**Computed volume per atom, shear modulus and elastic constant C44 for a set of crystals of two elements**

The volume per atom, shear modulus and elastic constant C44 shown for these 13 crystals of two elements are calculated values, obtained with rev-vdW-DF2 in CP2K 2026.2.

```
crystal    structure  volume per atom (Å³)  shear modulus (GPa)  C44 (GPa)
Al3Rh     Cu3Au type                  14.5                43.00         39
NbP           I4_1md                  16.0               110.06        104
SnC      zinc blende                  16.7                85.36        114
HfOs       CsCl type                  16.9               124.82        113
Ag3Pt     Cu3Au type                  17.0                37.93         57
BSb      zinc blende                  18.5                84.34        102
PtAs2           Pa-3                  18.6                83.86         67
TiS2       CdI2 type                  18.8                31.32         16
ScAl       CsCl type                  19.1                39.62         88
ScCd       CsCl type                  21.8                32.57         59
MoTe2       P6_3/mmc                  26.5                27.97         17
LaIn3     Cu3Au type                  27.3                28.60         31
LaPb3     Cu3Au type                  31.3                18.41         25
```

At the top stands SnC, whose elastic constant C44 of 114 GPa is the highest in the table. At the other end lies TiS2, at 16 GPa. As a rule, though not without exceptions, the elastic constant C44 is higher where the shear modulus is higher.

One pair that goes against it is Al3Rh and ScCd. Although Al3Rh has the higher shear modulus, 43.00 GPa compared with 32.57 GPa, its elastic constant C44 of 39 GPa is lower than the 59 GPa of ScCd. The same holds for TiS2 compared with LaPb3. Although TiS2 has a higher shear modulus (31.32 GPa versus 18.41 GPa), its elastic constant C44 of 16 GPa is lower than the value of 25 GPa for LaPb3. A close match in shear modulus does not guarantee one in elastic constant C44. SnC (85.36 GPa) and PtAs2 (83.86 GPa) show this, with elastic constants C44 of 114 GPa and 67 GPa.